We calculated the elastic constant C11, mean nearest-neighbour distance and maximum zone-centre phonon frequency without LO shift of 8 crystals of space group P-4m2. The method was PET-OMat-S, and the program was UPET. The results fill the table below.

```
crystal	C11 (GPa)	mean nearest-neighbour distance (Å)	max. phonon at Γ, no LO shift (cm⁻¹)
LiHgSnSb2	24.48	2.957	209.86
BeCuS2	124.93	2.146	543.81
Al3CuAs2S2	136.22	2.376	423.20
Mn3Co3Sn2	143.68	2.683	257.19
TiTlCuN2	156.21	2.201	493.72
Si3Ge	164.73	2.385	480.43
FeNi3CuPt3	246.27	2.586	251.47
FeNi3PtIr3	308.81	2.578	248.91
```

Sort the crystals by mean nearest-neighbour distance, and the maximum zone-centre phonon frequency without LO shift mostly falls as you go. The tendency does not hold for Mn3Co3Sn2 and FeNi3PtIr3. With 2.683 Å against 2.578 Å, Mn3Co3Sn2 has the larger mean nearest-neighbour distance, but with 257.19 cm⁻¹ against 248.91 cm⁻¹, its maximum zone-centre phonon frequency without LO shift is higher. LiHgSnSb2 has the largest mean nearest-neighbour distance in the table, at 2.957 Å. BeCuS2 has the smallest, at 2.146 Å.